Using SIESTA 5.4.2 at the PBE level, we calculated the effective electron mass and band gap of 6 crystals that contain cobalt. The values are listed below. The mean atomic mass is not a result of the calculations. It follows directly from the chemical formula. Band gaps calculated with PBE are usually smaller than measured ones.

| crystal | electron mass (mₑ) | band gap (eV) | mean atomic mass (u) |
|---|---|---|---|
| Co2O3 (R-3c) | 3.282 | 0.354 | 33.2 |
| NbCoPb (half-Heusler) | 1.492 | 0.957 | 119.7 |
| NaCoO2 (R-3m) | 1.160 | 0.752 | 28.5 |
| La3ScCo4Te4 (P-43m) | 0.652 | 0.424 | 100.7 |
| LaSc3Co4Te4 (P-43m) | 0.647 | 0.838 | 85.0 |
| VCoSi (half-Heusler) | 0.366 | 0.573 | 46.0 |

In this table there is no clear relation between the band gap and the effective electron mass. The largest effective electron mass here is that of Co2O3, 3.282 mₑ, and the smallest is found for VCoSi, 0.366 mₑ.